The table lists the density and lattice parameter a of 7 crystals with the zinc-blende structure. The values were calculated with PBE+SOC in VASP. The column for mean atomic mass is taken from the formula of each crystal. It is not a calculated result.

| crystal | density (g/cm³) | a (Å) | mean atomic mass (u) |
|---|---|---|---|
| CdSe | 5.32 | 6.2054 | 96 |
| InAs | 5.32 | 6.1898 | 95 |
| HgS | 7.21 | 5.9863 | 116 |
| CdS | 4.59 | 5.9362 | 72 |
| NbP | 4.72 | 5.5856 | 62 |
| GaP | 4.01 | 5.5058 | 50 |
| BAs | 5.09 | 4.8164 | 43 |

- The table shows a tendency. The higher the mean atomic mass, the higher the density, in most cases.
- CdS and BAs are an exception. CdS has the higher mean atomic mass (72 u against 43 u). Yet its density is lower, at 4.59 g/cm³ against 5.09 g/cm³.
- The atoms of CdS are heavier than those of BAs, yet CdS is less dense. The reason is their volume. Each atom of CdS takes up 26.15 Å³, against 13.97 Å³ for BAs. Density is mean atomic mass divided by volume per atom, so the larger volume outweighs the higher mass.
- Among these crystals, the density is highest for HgS and lowest for GaP. The values are 7.21 g/cm³ and 4.01 g/cm³.